Results for the distance to the site's neighbours, density of states near the Fermi level and change in volume per atom of point defects in crystals that contain molybdenum

Calculations with PBEsol in Quantum ESPRESSO gave the distance to the site's neighbours, density of states near the Fermi level and change in volume per atom for 6 point defects in crystals that contain molybdenum, which are tabulated below.

| crystal | crystal structure | defect | mean distance to neighbours (Å) | DOS within 0.4 eV of the Fermi level (states/eV per atom) | change in volume (%) |
|---|---|---|---|---|---|
| MoC | WC type | 5.56% Mn | 2.123 | 0.220 | -1.2 |
| TaW2MoN4 | Amm2 | 8.33% C | 2.190 | 0.408 | 0.2 |
| ZrMo2 | cubic Laves | 25% W | 2.675 | 0.587 | 0.4 |
| WMo3 | Immm | 16.7% Ta | 2.739 | 0.511 | 1.5 |
| TiTaMo2 | Heusler | Mg-doped, cell of 32 atoms | 2.765 | 1.038 | 0.3 |
| Ti4Al3Mo | Cm | 6.25% Nb, −3% biaxial strain in the (100) plane | 2.921 | 0.907 | -0.1 |

The density of states near the Fermi level ranged from 0.220 states/eV per atom for MoC with 5.56% Mn to 1.038 states/eV per atom for Mg-doped TiTaMo2. In general, a higher density of states near the Fermi level went together with a larger distance to the site's neighbours, although not in every case. One deviation concerned ZrMo2 with 25% W and WMo3 with 16.7% Ta. Although ZrMo2 with 25% W had the higher density of states near the Fermi level, with 0.587 states/eV per atom against 0.511 states/eV per atom, its distance to the site's neighbours (2.675 Å) was smaller than that of WMo3 with 16.7% Ta (2.739 Å).